The table lists band gaps for 6 crystals of three elements, calculated with SCAN in VASP. The geometries are those relaxed beforehand with PBE. The formula alone fixes the mean atomic mass, so no calculation enters that column.

```
crystal,structure,mean atomic mass (u),band gap (eV)
BaMnSb2,I4/mmm,108.95,0.0
Co3Ni3Cu2,P4mm,60.00,0.0
Zr3HfS8,I-42m,59.05,1.3
ZnSnO2,R-3m,54.02,0.3
Al2BAs3,P3m1,48.26,0.6
ScGaN2,P3m1,35.67,2.4
```

As a rule, where the band gap is larger, the mean atomic mass is lower. Exceptions exist, among them Zr3HfS8 and ZnSnO2. The band gap of Zr3HfS8 is larger (1.3 eV versus 0.3 eV), while its mean atomic mass is higher (59.05 u versus 54.02 u).